**The mean nearest-neighbour distance, formation energy and density of crystals that contain rhenium**

For this report I calculated the mean nearest-neighbour distance, formation energy and density of 21 crystals that contain rhenium with LDA, using SIESTA, and the results are collected in the table.

| crystal | structure | mean nearest-neighbour distance (Å) | formation energy (eV/atom) | density (g/cm³) |
|---|---|---|---|---|
| V3Pt2Re3 | P-6m2 | 2.625 | -0.24 | 16.519 |
| TiReTe2S2 | P-6m2 | 2.571 | -0.61 | 7.710 |
| Pt3ReSe7S | P3m1 | 2.487 | -0.27 | 9.549 |
| ZrReTeS3 | P3m1 | 2.518 | -0.85 | 6.913 |
| Re2MoO9 | I4/mmm | 1.856 | -2.22 | 6.490 |
| Re2TeS3 | Imm2 | 2.429 | -0.37 | 8.997 |
| Re3WTe8 | Imm2 | 2.684 | 0.23 | 9.991 |
| Re4Te5SeS2 | P3m1 | 2.573 | 0.09 | 10.041 |
| ReW2MoSe8 | Pm | 2.535 | -0.44 | 8.798 |
| ReWO6 | P4/mmm | 1.866 | -2.30 | 7.298 |
| ReMoS4 | C2/m | 2.375 | -0.88 | 6.858 |
| VReMo2S8 | Pmm2 | 2.357 | -1.05 | 5.857 |
| ReW3O12 | I4mm | 1.849 | -2.38 | 7.180 |
| VReTe2S2 | P-6m2 | 2.534 | -0.45 | 8.195 |
| ReWSe2S2 | P-6m2 | 2.455 | -0.51 | 8.929 |
| ReTe2 | Pa-3 | 2.667 | 0.31 | 10.808 |
| ReMo3Te2SeS5 | Pm | 2.454 | -0.70 | 7.077 |
| ScRe6Ge6 | P6/mmm | 2.615 | 0.13 | 13.076 |
| Mn2ReSi | Heusler | 2.458 | -0.24 | 11.778 |
| TaReSe4 | P2/m | 2.546 | -0.43 | 9.534 |
| ReWMo2Te8 | Pmm2 | 2.702 | -0.08 | 9.092 |

The formation energy ranges from -2.38 eV/atom for ReW3O12 to 0.31 eV/atom for ReTe2. As far as I can see, the formation energy tends to be higher where the density is higher, with some exceptions. I noticed at least one case that does not fit. With 16.519 g/cm³, the density of V3Pt2Re3 is higher than the 9.991 g/cm³ of Re3WTe8, but the formation energy of V3Pt2Re3 is lower, at -0.24 eV/atom against 0.23 eV/atom. If I only take the 3 crystals that contain oxygen, the mean formation energy is -2.30 eV/atom. The other crystals give a mean of -0.35 eV/atom.